This table holds minimum direct gap, formation energy and mean nearest-neighbour distance for 9 crystals that contain lead. The calculations used PBE as implemented in VASP 6.6.1.

| crystal | minimum direct gap (eV) | formation energy (eV/atom) | mean nearest-neighbour distance (Å) |
|---|---|---|---|
| CdPbTe2 (Pmn2_1) | 1.0 | -0.34 | 2.9503 |
| Pb7SeS6 (R3m) | 1.3 | -0.39 | 2.7933 |
| CaPbTe2 (P4/mmm) | 1.1 | -1.03 | 3.2439 |
| SrPbTe2 (R-3m) | 1.6 | -1.06 | 3.3205 |
| SrCd4PbO6 (Cmmm) | 1.3 | -1.10 | 2.2628 |
| SrSn2PbO6 (Pmm2) | 1.7 | -1.77 | 2.1755 |
| ZrSnPb2O6 (I4mm) | 2.7 | -1.95 | 2.1630 |
| PbZrO3 (Pnma) | 2.7 | -2.50 | 2.2105 |
| BaZr2PbO6 (Pmm2) | 3.5 | -2.89 | 2.2015 |

In most cases, the crystal with the larger mean nearest-neighbour distance also has the higher formation energy. SrPbTe2 is an exception. Its mean nearest-neighbour distance is larger than that of CdPbTe2 (3.3205 Å against 2.9503 Å), but its formation energy is lower (-1.06 eV/atom against -0.34 eV/atom). The mean nearest-neighbour distance is largest for SrPbTe2, with 3.3205 Å, and smallest for ZrSnPb2O6, with 2.1630 Å. SrSn2PbO6 and BaZr2PbO6 have nearly the same mean nearest-neighbour distance (2.1755 Å and 2.2015 Å). Their formation energy differs clearly: -1.77 eV/atom against -2.89 eV/atom.